Maximum gap near the Fermi level and change in volume per atom computed for sulfur-doped crystals

The following table reports the maximum gap near the Fermi level and change in volume per atom of 8 sulfur-doped crystals. All values were computed at the PBE level with GPAW.

```
crystal    crystal structure                     defect  max. gap near the Fermi level (eV)  change in volume (%)
Si3N4                  I-43d  S-doped, cell of 28 atoms                                 2.9                  4.65
Si5GeN8                   Pm  S-doped, cell of 28 atoms                                 1.6                  2.73
BaSi6N8                 Imm2  S-doped, cell of 30 atoms                                 2.9                  2.64
SiGeN2O                   Cm  S-doped, cell of 30 atoms                                 2.3                  2.63
B6P                     R-3m  S-doped, cell of 28 atoms                                 1.2                  0.77
NaBiCl2F2               P4mm  S-doped, cell of 24 atoms                                 1.9                  0.21
Al3InAs4               P-43m  S-doped, cell of 32 atoms                                 1.0                 -0.04
GaAgSe2                I-42d  S-doped, cell of 32 atoms                                 0.2                 -0.92
```

Of all entries, S-doped Si3N4 shows the largest change in volume per atom, 4.65 %, and S-doped GaAgSe2 the smallest, -0.92 %. The change in volume per atom tends to be larger where the maximum gap near the Fermi level is larger, although the trend is not strict. An exception is S-doped SiGeN2O: its maximum gap near the Fermi level (2.3 eV) is larger than that of S-doped Si5GeN8 (1.6 eV), yet its change in volume per atom (2.63 %) is smaller than that of S-doped Si5GeN8 (2.73 %). Those 4 crystals that contain silicon show a mean change in volume per atom of 3.16 %, whereas the others show 0.00 %.